For 6 crystals of space group R-3c, the net spin moment per atom and volume per atom were computed with PBEsol in VASP 6.6.1, and the results appear in the table.

```
crystal    net moment per atom (μB)  volume per atom (Å³)
FeF3                          0.000                 13.04
MoF3                          0.000                 14.74
Mn2Te3                        0.000                 22.01
Ca3LiRuO6                     0.273                 11.77
Sr3Co2O6                      0.363                 12.39
GdAlO3                        1.400                 10.23
```

- Crystals with a larger volume per atom mostly had a smaller net spin moment per atom.
- One exception was Sr3Co2O6 compared with Ca3LiRuO6. Its volume per atom was larger, at 12.39 Å³ versus 11.77 Å³, but its net spin moment per atom, at 0.363 μB, was larger than the 0.273 μB of Ca3LiRuO6.
- The volume per atom ranged from 10.23 Å³ for GdAlO3 to 22.01 Å³ for Mn2Te3.